## Computed change in volume per atom and substitution energy for a set of sulfur-doped crystals

Calculations with PET-OMAD-S in UPET give the change in volume per atom and substitution energy of the 14 sulfur-doped crystals listed below.

| crystal | crystal structure | defect | change in volume (%) | substitution energy (eV) |
|---|---|---|---|---|
| Cd2PCl | R3m | S-doped, +2.4% biaxial strain in the (0001) plane, cell of 28 atoms | 0.667 | 0.2 |
| Zr5C2N3 | R-3m | S-doped, cell of 40 atoms | 1.810 | 0.0 |
| Zn3Sn2PbP6 | P-4m2 | S-doped, cell of 24 atoms | 0.735 | -0.3 |
| MgNi3C | Pm-3m | S-doped, cell of 40 atoms | 3.064 | -0.3 |
| KMo3Se3 | P6_3/m | S-doped, cell of 28 atoms | -0.532 | -0.3 |
| AlGa3P4 | Amm2 | S-doped, cell of 32 atoms | 0.138 | -0.4 |
| Nb2PC | P6_3/mmc | S-doped, cell of 32 atoms | 0.056 | -0.2 |
| CaCuP | P6_3/mmc | S-doped, cell of 24 atoms | -0.139 | -0.5 |
| InAlSb2 | R3m | S-doped, cell of 28 atoms | -2.091 | -0.5 |
| Si2GeC | P3m1 | S-doped, cell of 36 atoms | 3.978 | -0.6 |
| CdSnSb2 | R3m | S-doped, cell of 28 atoms | -1.487 | -0.1 |
| Al2CuAgTe4 | I-4 | S-doped, cell of 32 atoms | -2.394 | -0.7 |
| InP | zinc blende | S-doped, cell of 32 atoms | 0.323 | -0.6 |
| HfC | rock salt | S-doped, cell of 54 atoms | 1.435 | -1.3 |

No clear connection between the change in volume per atom and the substitution energy appears among these crystals. Neutral defects only. The reference for exchanged atoms is the pure elements.